The minimum direct gaps in the following table were computed in GPAW with LDA, for 10 crystals that contain selenium. The structures used here come from an earlier relaxation with r2SCAN, not with the method used for these values. The mean atomic mass column does not come from the calculations but from the chemical formula.

```json
[
  {"crystal": "Li2ZrSeO6", "structure": "R3", "minimum direct gap (eV)": 2.61, "mean atomic mass (u)": 28.01},
  {"crystal": "SeO2", "structure": "P2_12_12_1", "minimum direct gap (eV)": 3.33, "mean atomic mass (u)": 36.99},
  {"crystal": "CaCu2GeSe4", "structure": "I-42m", "minimum direct gap (eV)": 0.57, "mean atomic mass (u)": 69.46},
  {"crystal": "ScAgSe2", "structure": "P2_12_12_1", "minimum direct gap (eV)": 0.70, "mean atomic mass (u)": 77.69},
  {"crystal": "Cd4Te3Se", "structure": "Pmm2", "minimum direct gap (eV)": 0.25, "mean atomic mass (u)": 113.93},
  {"crystal": "BiSeI", "structure": "Pnma", "minimum direct gap (eV)": 1.42, "mean atomic mass (u)": 138.28},
  {"crystal": "HfTiSe4", "structure": "P2_1/m", "minimum direct gap (eV)": 0.23, "mean atomic mass (u)": 90.37},
  {"crystal": "Ca3SiSe", "structure": "Imma", "minimum direct gap (eV)": 0.36, "mean atomic mass (u)": 45.46},
  {"crystal": "Mg2SeS", "structure": "Pmmn", "minimum direct gap (eV)": 1.84, "mean atomic mass (u)": 39.91},
  {"crystal": "SiSe2", "structure": "C222_1", "minimum direct gap (eV)": 1.86, "mean atomic mass (u)": 62.01}
]
```

SeO2 has the largest minimum direct gap in the table, 3.33 eV, and HfTiSe4 the smallest, 0.23 eV. As a rule, a larger minimum direct gap goes with a lower mean atomic mass in this table, with some exceptions. This does not hold for BiSeI and Ca3SiSe. Although BiSeI has a larger minimum direct gap, 1.42 eV against 0.36 eV, its mean atomic mass of 138.28 u is higher than the 45.46 u of Ca3SiSe.